# Calculated surface energy, work function and maximum atomic spin moment across films that contain manganese

The table below lists the surface energy, work function and maximum atomic spin moment of 9 films that contain manganese, all calculated with PBEsol in GPAW.

```
crystal,crystal structure,film,surface energy (J/m²),work function (eV),max. spin moment of an atom (μB)
MnGaFeBi(100),Pmn2_1,8.2 Å,1.1,4.3,3.2
SrMnCuAs2(100),I-4m2,8.1 Å,1.0,4.0,3.5
MnGe(001),P2_13,7.0 Å,1.7,4.4,2.9
MnSiSb2(11-20),P3m1,4.0 Å,0.6,4.6,4.1
MnFeCoNi(110),Pmm2,4.0 Å,2.7,4.7,3.5
Mn2P(10-10),P-62m,20.8 Å,2.3,4.4,2.6
YMnO3(100),Pnma,11.2 Å,1.1,3.9,3.5
MnSb(11-20),NiAs type,8.0 Å,1.2,4.4,3.3
MnO(001),rock salt,10.8 Å,0.6,3.1,4.2
```

Crystals with a larger maximum atomic spin moment mostly have a lower surface energy. The trend does not hold for MnFeCoNi(110) and MnGaFeBi(100). The maximum atomic spin moment of MnFeCoNi(110) (3.5 μB) exceeds that of MnGaFeBi(100) (3.2 μB), while the surface energy of MnFeCoNi(110) (2.7 J/m²) is higher than the 1.1 J/m² of MnGaFeBi(100).